For 10 crystals of two elements, we calculated the mean nearest-neighbour distance and density of states near the Fermi level with WC as implemented in SIESTA. The mean atomic mass follows from the formula alone and does not come from the calculations.

| crystal | structure | mean nearest-neighbour distance (Å) | DOS within 0.2 eV of the Fermi level (states/eV per atom) | mean atomic mass (u) |
|---|---|---|---|---|
| Ag3Sn | P6_3/mmc | 2.936 | 0.26 | 110.58 |
| Au7Pd | Cmmm | 2.850 | 0.31 | 185.65 |
| Al3Hg | P-6m2 | 2.833 | 0.35 | 70.38 |
| Li3Ag | P6_3/mmc | 2.772 | 0.36 | 32.17 |
| ScAg | CsCl type | 2.929 | 0.82 | 76.41 |
| NbAs | rock salt | 2.628 | 0.92 | 83.91 |
| FeCo3 | Cmmm | 2.472 | 1.01 | 58.16 |
| CaRh2 | cubic Laves | 2.795 | 1.07 | 81.97 |
| Fe3Ni2 | R-3m | 2.407 | 1.12 | 56.98 |
| HfZn2 | cubic Laves | 2.692 | 1.12 | 103.08 |

Of all crystals listed, Ag3Sn has the largest mean nearest-neighbour distance (2.936 Å), while Fe3Ni2 has the smallest mean nearest-neighbour distance (2.407 Å). In most cases, the crystals with the higher density of states near the Fermi level have the smaller mean nearest-neighbour distance. The tendency does not hold for ScAg and Al3Hg. Although ScAg has a higher density of states near the Fermi level, 0.82 states/eV per atom compared with 0.35 states/eV per atom, its mean nearest-neighbour distance of 2.929 Å is larger than the 2.833 Å of Al3Hg. CaRh2 and NbAs likewise run against the tendency. With 1.07 states/eV per atom, CaRh2 has a higher density of states near the Fermi level than NbAs, which has 0.92 states/eV per atom. Nevertheless, the mean nearest-neighbour distance of CaRh2 is larger: 2.795 Å versus 2.628 Å.